For 10 point defects in crystals that contain magnesium the table gives maximum atomic spin moment and maximum gap near the Fermi level, each value calculated at the SCAN level with VASP. The geometries used here come from an earlier relaxation with PBEsol.

```
crystal	crystal structure	defect	max. spin moment of an atom (μB)	max. gap near the Fermi level (eV)
MgTiO3	R-3	Cu-doped, cell of 40 atoms	0.67	2.070
MgTiB2O6	R-3	B vacancy, cell of 39 atoms	0.61	2.366
Mg3B2O6	Pnnm	25% Hg	0.33	2.087
MgCdS2	R3m	As-doped, cell of 28 atoms	0.29	1.484
Mg4TeSe3	P-43m	Bi-doped, cell of 32 atoms	0.29	1.353
Mg2SiSnN4	I-4	Mg-on-Sn antisite, cell of 32 atoms	0.26	2.338
Mg2ZnO3	Immm	Zn vacancy, +1.5% biaxial strain in the (001) plane, cell of 29 atoms	0.18	3.756
MgO	rock salt	Mg vacancy, cell of 31 atoms	0.17	5.594
MgZnGe2O6	R3	Mg vacancy, cell of 39 atoms	0.17	3.520
MgZnO2	R-3m	Zn vacancy, cell of 27 atoms	0.15	3.522
```

If you sort by maximum atomic spin moment, the maximum gaps near the Fermi level tend to drop as you go, so a larger maximum atomic spin moment mostly goes with a smaller maximum gap near the Fermi level. An exception is the B vacancy in MgTiB2O6: its maximum atomic spin moment is larger than that of As-doped MgCdS2 (0.61 μB against 0.29 μB), yet its maximum gap near the Fermi level is larger (2.366 eV against 1.484 eV). We see the same kind of exception again with Cu-doped MgTiO3 and Bi-doped Mg4TeSe3. Here Cu-doped MgTiO3 has the larger maximum atomic spin moment, 0.67 μB against 0.29 μB for Bi-doped Mg4TeSe3, so you might expect its maximum gap near the Fermi level to follow, but the maximum gap near the Fermi level of Cu-doped MgTiO3 is larger, at 2.070 eV compared with 1.353 eV. Of all the crystals here, the maximum gap near the Fermi level is largest for the Mg vacancy in MgO (5.594 eV) and smallest for Bi-doped Mg4TeSe3 (1.353 eV). Averaged over the 7 crystals that contain oxygen, the maximum gap near the Fermi level is 3.274 eV. For the remaining ones it is 1.725 eV.